## Computed mean nearest-neighbour distance, density and effective electron mass of selected crystals of three elements

Below are the mean nearest-neighbour distance, density and effective electron mass of 12 crystals of three elements. All values were calculated with r2SCAN+rVV10 in the unnamed code.

```
crystal	structure	mean nearest-neighbour distance (Å)	density (g/cm³)	electron mass (mₑ)
MgTiO3	R3c	1.887	3.945	1.86
Si3SnO8	P3m1	1.625	2.378	0.77
Zr2SeS3	P3m1	2.586	4.207	0.65
SrSnBr4	P4/nmm	2.940	4.682	0.56
MgGe5O6	Pmm2	1.951	4.651	0.45
Cu2PbO2	I4_1/amd	1.958	8.263	0.35
SnPbBr4	P4/nmm	2.926	5.898	0.33
Cs2Pb2O3	R-3m	2.456	6.552	0.32
SnSiO4	Immm	1.834	5.912	0.31
ZnSiN2	R3m	1.771	4.856	0.25
GeSn3O4	P4mm	2.163	6.284	0.25
MgCd4Te5	R3m	2.811	5.374	0.11
```

- The effective electron mass of MgTiO3, 1.86 mₑ, is the largest value in the table, and that of MgCd4Te5, 0.11 mₑ, is the smallest.
- Crystals with a higher density mostly have a smaller effective electron mass.
- Cu2PbO2 goes against this tendency: its density is higher than that of MgCd4Te5 (8.263 g/cm³ against 5.374 g/cm³), yet its effective electron mass is larger (0.35 mₑ against 0.11 mₑ).
- The tendency also fails for Cs2Pb2O3 and ZnSiN2. Although Cs2Pb2O3 has the higher density, 6.552 g/cm³ against 4.856 g/cm³ for ZnSiN2, its effective electron mass of 0.32 mₑ is larger than that of ZnSiN2, which is 0.25 mₑ.